Notes on point defects in crystals that contain silicon: density of states near the Fermi level and defect formation energy

We look at 8 point defects in crystals that contain silicon in this table. The density of states near the Fermi level and defect formation energy were calculated with PBE, using VASP.

```
crystal     crystal structure                                                defect  DOS within 0.4 eV of the Fermi level (states/eV per atom)  defect formation energy (eV)
HfCoNiSi2               I-4m2                   Ni-on-Co antisite, cell of 25 atoms                                                        0.6                          -0.1
HfTi2TaSi8                 Pm            Si vacancy (site 4 of 8), cell of 23 atoms                                                        0.3                           0.9
SnGeSiC                  P3m1                   Sn-on-Ge antisite, cell of 36 atoms                                                        0.1                           1.0
Si2Ge5Sn                 P3m1  Si vacancy (next to 1 Ge and 3 Sn), cell of 31 atoms                                                        0.2                           1.1
CoNiSi4                  Imma  Si vacancy (next to 1 Co and 3 Ni), cell of 23 atoms                                                        0.3                           1.9
Ca3LaSi8                P-4m2            Ca vacancy (site 2 of 2), cell of 23 atoms                                                        0.3                           2.9
Nb3WSi8                  Immm            Si vacancy (site 1 of 3), cell of 35 atoms                                                        0.4                           3.0
MoSi3C4                    Cm            Si vacancy (site 3 of 6), cell of 31 atoms                                                        0.3                           5.0
```

The highest defect formation energy belongs to the Si vacancy in MoSi3C4 (5.0 eV). The lowest defect formation energy belongs to the Ni-on-Co antisite in HfCoNiSi2 (-0.1 eV). Knowing the defect formation energy of a crystal in this table does not tell you much about its density of states near the Fermi level.